Below are 9 crystals of four elements. The minimum direct gaps in the table come from PBE0@PBE calculations run in GPAW. Before these calculations, the structures had been relaxed with rev-vdW-DF2. The calculations do not produce the mean atomic mass. It is taken from the formula.

```
crystal      structure  mean atomic mass (u)  minimum direct gap (eV)
CdMoTeO6       P-42_1m                 47.99                     5.42
PbHClO            C2/m                 64.91                     4.46
LaTaPb2O6         Pmm2                 83.03                     3.85
AlB5P2N4            Cm                 16.58                     2.93
HgAsI2N           Amm2                108.66                     2.90
Ge3SnSe3S           Pm                 75.70                     1.73
Ge5Sn3TeSe7         Pm                 87.48                     1.71
Ge3SnTe2Se2         Pm                 93.72                     1.41
Pb4TeSeS2         Pmm2                137.44                     1.26
```

Of all entries, CdMoTeO6 has the largest minimum direct gap (5.42 eV), while the minimum direct gap of Pb4TeSeS2 is smallest (1.26 eV). The minimum direct gap and the mean atomic mass tend to move in opposite directions in this table.

PbHClO and AlB5P2N4 go against this: the minimum direct gap of PbHClO is larger (4.46 eV against 2.93 eV), yet its mean atomic mass is higher (64.91 u against 16.58 u). A further exception is HgAsI2N compared with Ge5Sn3TeSe7. Its minimum direct gap is larger (2.90 eV vs. 1.71 eV), while its mean atomic mass is higher (108.66 u vs. 87.48 u). AlB5P2N4 and HgAsI2N have nearly the same minimum direct gap (2.93 eV and 2.90 eV), but clearly different mean atomic masses: 16.58 u and 108.66 u.